For 11 crystals of space group P-43m that contain oxygen, we calculated the lattice parameter a and density with PET-OMAD-S, using UPET. The results are collected in the table below. The mean atomic mass is given for reference and follows from the formula, not from the calculations.

```
crystal,a (Å),density (g/cm³),mean atomic mass (u)
Na3Li5O4,5.021,2.20,14.0
Na7LiO4,5.447,2.38,19.3
K5Na3O4,6.087,2.42,27.4
K7NaO4,6.251,2.45,30.1
Zn4S3O,5.155,4.53,46.7
Zn4SeO3,4.814,5.78,48.6
Zn4TeO3,4.924,6.08,54.6
Hf3GeO8,5.012,9.71,61.3
Zn4Se3O,5.361,5.54,64.3
Hf3SnO8,5.078,9.92,65.2
Zn4Te3O,5.690,5.95,82.5
```

- Crystals with a higher density tend to have a higher mean atomic mass as well, although the trend is not strict.
- Compared with Zn4Se3O, Zn4TeO3 has a higher density (6.08 g/cm³ versus 5.54 g/cm³) but a mean atomic mass that is lower (54.6 u versus 64.3 u), contrary to the general tendency.
- The lower density of Zn4Se3O compared with Zn4TeO3, despite its heavier atoms, follows from the volume per atom. Each atom in Zn4Se3O occupies 19.258 Å³, while in Zn4TeO3 it occupies only 14.926 Å³, and since density is mean atomic mass over volume per atom, this outweighs the difference in mass.
- One more departure from the trend concerns Hf3GeO8 and Zn4Te3O, where the crystal with the higher density, Hf3GeO8 at 9.71 g/cm³ against 5.95 g/cm³, does not have the expected mean atomic mass: its value of 61.3 u is lower than the 82.5 u found for Zn4Te3O.
- Although the atoms of Zn4Te3O are heavier, it is the less dense of the two because they take up more room, with a volume per atom of 23.026 Å³ against 10.493 Å³ for Hf3GeO8. Density is the mean atomic mass divided by the volume per atom, so the larger volume accounts for the result.
- Taking only the 4 crystals that contain sodium, the mean density comes to 2.36 g/cm³. Over all other entries it is 6.79 g/cm³.
- In the series Zn4S3O 4.53 g/cm³, Zn4Se3O 5.54 g/cm³, Zn4Te3O 5.95 g/cm³, only one element changes, moving down a group of the periodic table, and the density rises at each step.